### Density and mean nearest-neighbour distance across crystals that contain palladium

What follows are the calculated density and mean nearest-neighbour distance of 11 crystals that contain palladium. The method was r2SCAN+rVV10, and the program was VASP 6.6.1. No calculation was needed for the mean atomic mass. The chemical formula fixes it.

```json
[
  {"crystal": "YAlPd", "structure": "P-62m", "mean atomic mass (u)": 74.10, "density (g/cm³)": 6.232, "mean nearest-neighbour distance (Å)": 2.762},
  {"crystal": "PdS2", "structure": "Pbca", "mean atomic mass (u)": 56.85, "density (g/cm³)": 4.952, "mean nearest-neighbour distance (Å)": 2.164},
  {"crystal": "PdRh", "structure": "P4/mmm", "mean atomic mass (u)": 104.66, "density (g/cm³)": 12.212, "mean nearest-neighbour distance (Å)": 2.715},
  {"crystal": "Co2Pd", "structure": "I4/mmm", "mean atomic mass (u)": 74.76, "density (g/cm³)": 10.145, "mean nearest-neighbour distance (Å)": 2.498},
  {"crystal": "PdPtS2", "structure": "R3m", "mean atomic mass (u)": 91.41, "density (g/cm³)": 8.624, "mean nearest-neighbour distance (Å)": 2.315},
  {"crystal": "EuPd2", "structure": "cubic Laves", "mean atomic mass (u)": 121.60, "density (g/cm³)": 10.528, "mean nearest-neighbour distance (Å)": 2.887},
  {"crystal": "PdS2", "structure": "Pa-3", "mean atomic mass (u)": 56.85, "density (g/cm³)": 5.515, "mean nearest-neighbour distance (Å)": 2.185},
  {"crystal": "Ag3Pd", "structure": "P-6m2", "mean atomic mass (u)": 107.51, "density (g/cm³)": 10.883, "mean nearest-neighbour distance (Å)": 2.829},
  {"crystal": "ZrPd4Te5Se5", "structure": "P3m1", "mean atomic mass (u)": 103.32, "density (g/cm³)": 7.330, "mean nearest-neighbour distance (Å)": 2.656},
  {"crystal": "Y3Al3Ni2Pd", "structure": "P-6", "mean atomic mass (u)": 63.50, "density (g/cm³)": 5.703, "mean nearest-neighbour distance (Å)": 2.689},
  {"crystal": "PdRh3", "structure": "Cu3Au type", "mean atomic mass (u)": 103.79, "density (g/cm³)": 12.357, "mean nearest-neighbour distance (Å)": 2.702}
]
```

EuPd2 has the largest mean nearest-neighbour distance in the table. The smallest belongs to PdS2 (Pbca). Look down the table, and a pattern appears. A higher mean atomic mass generally goes with a larger mean nearest-neighbour distance. Compare PdPtS2 with Y3Al3Ni2Pd. The mean atomic mass is 91.41 u for PdPtS2 and 63.50 u for Y3Al3Ni2Pd. The mean nearest-neighbour distance is 2.315 Å for PdPtS2 and 2.689 Å for Y3Al3Ni2Pd. So PdPtS2 has the higher mean atomic mass but the smaller mean nearest-neighbour distance.